We calculate the density and maximum zone-centre phonon frequency without LO shift of 18 crystals that contain rhenium with PET-OMAD-S, using UPET 0.3.1, and collect the results below. Unlike the other columns, the mean atomic mass follows from the formula rather than from the calculations.

```
crystal            density (g/cm³)  mean atomic mass (u)  max. phonon at Γ, no LO shift (cm⁻¹)
ReW2TeO12 (Pmmm)              6.43                  54.6                                 939.4
ReSi (P2_13)                 13.20                 107.1                                 445.6
MgReAs2 (R3m)                 6.43                  90.1                                 303.8
ReP2 (P6_3/mmc)               9.05                  82.7                                 447.6
NaReO4 (I4_1/a)               5.41                  45.5                                 961.4
TiTaRe2 (Pmmm)               16.29                 150.3                                 315.5
ReO3 (ReO3 type)              7.39                  58.6                                 710.5
TiRe (CsCl type)             13.26                 117.0                                 277.7
ReMo (CsCl type)             15.63                 141.1                                  79.9
ReMoO6 (P4mm)                 5.86                  47.3                                 956.5
Re3Bi2S3 (P-62m)             11.70                 134.1                                 403.4
ReWO6 (P4/mbm)                7.25                  58.3                                1018.9
Zr2V2ReW (C2/m)              10.77                 109.1                                 326.3
ReC2 (P6_3/mmc)              12.67                  70.1                                 690.0
ZrVRe (Imma)                 10.98                 109.5                                 324.6
Re3S3N2 (P-62m)              11.45                  85.4                                 513.0
ReSeO6 (P6/mmm)               5.29                  45.1                                 989.6
LuRe6Sn6 (P6/mmm)            13.92                 154.2                                 228.5
```

The mean atomic mass and the maximum zone-centre phonon frequency without LO shift mostly move in opposite directions across the table. Re3Bi2S3 and MgReAs2 go the other way. Re3Bi2S3 has the higher mean atomic mass, 134.1 u against 90.1 u, and still its maximum zone-centre phonon frequency without LO shift is higher, 403.4 cm⁻¹ against 303.8 cm⁻¹. Another exception involves TiTaRe2 and TiRe. TiTaRe2 shows the higher mean atomic mass, 150.3 u versus 117.0 u, but its maximum zone-centre phonon frequency without LO shift of 315.5 cm⁻¹ is higher than the 277.7 cm⁻¹ of TiRe. ReWO6 tops the table in maximum zone-centre phonon frequency without LO shift with 1018.9 cm⁻¹. ReMo sits at the bottom with 79.9 cm⁻¹. For the 6 crystals that contain oxygen, the maximum zone-centre phonon frequency without LO shift averages 929.4 cm⁻¹. The rest average 363.0 cm⁻¹.